Table of mean nearest-neighbour distance, elastic constant C33 and formation energy for crystals that contain silicon

The table below lists mean nearest-neighbour distance, elastic constant C33 and formation energy for 11 crystals that contain silicon. All values were calculated at the PET-OMat-S+D3(BJ) level with UPET 0.3.1.

```
crystal	structure	mean nearest-neighbour distance (Å)	C33 (GPa)	formation energy (eV/atom)
Hf3Si3N8	R3	1.80	371.4	-1.32
Si3N4	P6_3/m	1.73	522.3	-1.28
Ti3Si3N8	P-6	1.79	359.7	-1.23
ZrSi5N8	I-4	1.76	247.3	-1.14
Zr3Si3N8	R-3m	1.98	430.6	-1.13
Mg2SiSnN4	I-4	1.88	182.3	-0.90
Y2Ni2SiTe	R3m	2.59	149.1	-0.83
Si5CN8	I-4	1.64	439.3	-0.81
Si3C3N8	R3	1.44	233.3	-0.28
Si7SnC8	R3m	1.89	516.6	-0.11
TiSiC2	R3m	1.93	366.7	-0.07
```

The elastic constant C33 and the mean nearest-neighbour distance show no consistent trend with respect to each other here. Of the crystals listed, Si3N4 has the highest elastic constant C33, at 522.3 GPa, and Y2Ni2SiTe the lowest, at 149.1 GPa.